### Ionisation energy and layer spacing of sheets that contain molybdenum: calculated values

The table lists 10 sheets that contain molybdenum together with their ionisation energy and layer spacing. All values were calculated with r2SCAN+rVV10 in the unnamed plane-wave code.

```json
[
  {"crystal": "MoTe4Br", "form": "2 layers", "ionisation energy (eV)": 5.2, "layer spacing (Å)": 6.6714},
  {"crystal": "ZnMoO4", "form": "2 layers", "ionisation energy (eV)": 8.0, "layer spacing (Å)": 6.1682},
  {"crystal": "MoSe2", "form": "3 layers", "ionisation energy (eV)": 5.3, "layer spacing (Å)": 6.5700},
  {"crystal": "MoSeS", "form": "2 layers", "ionisation energy (eV)": 5.5, "layer spacing (Å)": 6.4327},
  {"crystal": "MoTe2", "form": "3 layers", "ionisation energy (eV)": 5.0, "layer spacing (Å)": 7.1010},
  {"crystal": "WMoTe4", "form": "4 layers", "ionisation energy (eV)": 4.9, "layer spacing (Å)": 7.1101},
  {"crystal": "MoS2", "form": "2 layers", "ionisation energy (eV)": 5.7, "layer spacing (Å)": 6.2185},
  {"crystal": "MoO3", "form": "2 layers", "ionisation energy (eV)": 8.9, "layer spacing (Å)": 6.9311},
  {"crystal": "CoMoTeO6", "form": "2 layers", "ionisation energy (eV)": 6.5, "layer spacing (Å)": 8.7646},
  {"crystal": "WMoO6", "form": "2 layers", "ionisation energy (eV)": 9.2, "layer spacing (Å)": 6.9782}
]
```

For CoMoTeO6 the layer spacing is 8.7646 Å, the largest value in the table. For ZnMoO4 it is 6.1682 Å, the smallest value. We look for a trend between the layer spacing and the ionisation energy. This table shows none. Two crystals can match in the layer spacing and still differ in the ionisation energy. For ZnMoO4 and MoS2 the layer spacings are 6.1682 Å and 6.2185 Å. The ionisation energies are 8.0 eV and 5.7 eV.